The following table gives distance to the site's neighbours, change in volume per atom and density of states near the Fermi level for 9 point defects in crystals that contain vanadium. The values were obtained with PBE, as implemented in VASP 6.6.1.

| crystal | crystal structure | defect | mean distance to neighbours (Å) | change in volume (%) | DOS within 0.4 eV of the Fermi level (states/eV per atom) |
|---|---|---|---|---|---|
| VW | Cmmm | 12.5% Ti | 2.7184 | 1.1 | 0.96 |
| Mg7V | Fm-3m | 3.57% Na | 3.1643 | 0.9 | 0.64 |
| VWN2 | P-6m2 | 12.5% O | 2.1892 | 0.8 | 0.55 |
| TaVC2 | R-3m | 14.3% Hf | 2.2394 | 0.7 | 0.43 |
| VCo2WSi2 | Pmc2_1 | 25% Ni | 2.6031 | 0.5 | 0.75 |
| TaVN2 | Cm | 8.33% C | 2.0915 | 0.3 | 0.20 |
| V4AlC3 | P6_3/mmc | 5.56% B | 2.1255 | 0.3 | 0.42 |
| V2B3 | Cmcm | 8.33% C | 1.6667 | -0.6 | 0.44 |
| Ti2NbVN4 | Pmmm | 25% H | 2.1588 | -1.9 | 0.57 |

The density of states near the Fermi level and the distance to the site's neighbours tend to rise together: a higher density of states near the Fermi level usually comes with a larger distance to the site's neighbours. The tendency fails for V2B3 with 8.33% C and V4AlC3 with 5.56% B. Although V2B3 with 8.33% C has the higher density of states near the Fermi level, 0.44 states/eV per atom against 0.42 states/eV per atom, its distance to the site's neighbours of 1.6667 Å is smaller than the 2.1255 Å of V4AlC3 with 5.56% B. The highest density of states near the Fermi level belongs to VW with 12.5% Ti (0.96 states/eV per atom). The lowest belongs to TaVN2 with 8.33% C (0.20 states/eV per atom). Of the crystals in the table, 3 contain tungsten. Their mean density of states near the Fermi level is 0.75 states/eV per atom, while the others average 0.45 states/eV per atom.